**Table: basal-plane Drude plasma energy, phonon-limited resistivity at 300 K and lattice parameter a of crystals with the hcp structure**

The table lists basal-plane Drude plasma energy, phonon-limited resistivity at 300 K and lattice parameter a for 8 crystals with the hcp structure, calculated with PBEsol in the unnamed code.

| crystal | basal-plane Drude plasma energy (eV) | resistivity from phonons at 300 K (μΩ cm) | a (Å) |
|---|---|---|---|
| Zr | 4.0 | 50.15 | 3.182 |
| Hf | 4.1 | 29.67 | 3.160 |
| Tc | 7.7 | 13.72 | 2.725 |
| Rh | 7.9 | 7.93 | 2.689 |
| Ir | 8.7 | 7.77 | 2.720 |
| Ru | 8.6 | 6.10 | 2.690 |
| Al | 12.5 | 2.68 | 2.840 |
| Cu | 8.7 | 2.14 | 2.521 |

As a rule, though not without exceptions, a crystal with a higher phonon-limited resistivity at 300 K also has a larger lattice parameter a. The comparison between Rh and Al breaks the pattern. The phonon-limited resistivity at 300 K is 7.93 μΩ cm for Rh and 2.68 μΩ cm for Al, but the lattice parameter a of Rh, 2.689 Å, is smaller than the 2.840 Å found for Al. The lattice parameter a spans 2.521 Å (Cu) to 3.182 Å (Zr).